Computed formation energy, band gap and effective electron mass of crystals that contain sodium

We calculated formation energy, band gap and effective electron mass for 6 crystals that contain sodium with r2SCAN in the unnamed plane-wave code, and the results are collected in the table below.

```
crystal              formation energy (eV/atom)  band gap (eV)  electron mass (mₑ)
Na2PdI2Br4 (I4/mmm)                       −0.93           0.38               0.122
Na4Mg4Sb3P (Cm)                           −0.50           0.96               0.158
NaLiS2 (P3m1)                             −1.02           1.52               0.523
Na6CuAuO4 (Cmmm)                          −1.22           1.82               1.377
Cs3KNa4Se4 (P-43m)                        −1.11           1.96               0.319
NaLiH4Cl2O2 (Cmcm)                        −1.46           5.91               0.465
```

In most cases a larger band gap goes along with a lower formation energy. Na4Mg4Sb3P and Na2PdI2Br4 are a case where it does not hold. Na4Mg4Sb3P has 0.96 eV for band gap and Na2PdI2Br4 has 0.38 eV, yet the formation energy of Na4Mg4Sb3P is higher, at −0.50 eV/atom against −0.93 eV/atom. Of all the crystals listed, NaLiH4Cl2O2 has the largest band gap (5.91 eV) and Na2PdI2Br4 the smallest (0.38 eV).